# Point defects in crystals that contain aluminium, calculated outward shift of the neighbours and maximum shift of a host atom

We ran PET-OMat-S calculations in UPET 0.3.1 for 11 point defects in crystals that contain aluminium and report their outward shift of the neighbours and maximum shift of a host atom in the following table.

```
crystal,crystal structure,defect,mean outward shift of neighbours (Å),max. shift of a host atom (Å)
Al2GaN3,P3m1,"Al vacancy (site 1 of 2), cell of 23 atoms",0.24,0.239
Al2Ga3InP3N3,P31m,"P vacancy (next to 1 Al and 3 Ga), cell of 35 atoms",-0.09,0.443
Al2Ga2In3Sb7,R3m,"In vacancy (site 2 of 3), cell of 41 atoms",-0.42,0.452
BaSrAl8,C2/m,"Al vacancy (site 2 of 3), cell of 29 atoms",-0.11,0.178
NbAlCo2,Heusler,"Al-on-Nb antisite, cell of 32 atoms",-0.01,0.017
AlGaSbP,Pmm2,"Sb-on-Ga antisite, cell of 32 atoms",0.24,0.405
Al3Rh,Cu3Au type,"Al vacancy, cell of 31 atoms",-0.04,0.152
LaAl2Ge2,P-3m1,"Ge-on-Al antisite, −1.5% biaxial strain in the (0001) plane, cell of 45 atoms",0.03,0.121
AlGaPN,P3m1,"Al vacancy, cell of 35 atoms",0.48,0.481
Al5SbAs3P,R3m,"Sb-on-P antisite, cell of 40 atoms",0.18,0.220
Al,P6_3/mmc,"Al vacancy (site 1 of 2), cell of 35 atoms",-0.03,0.036
```

For these crystals, knowing the outward shift of the neighbours tells you little about the maximum shift of a host atom.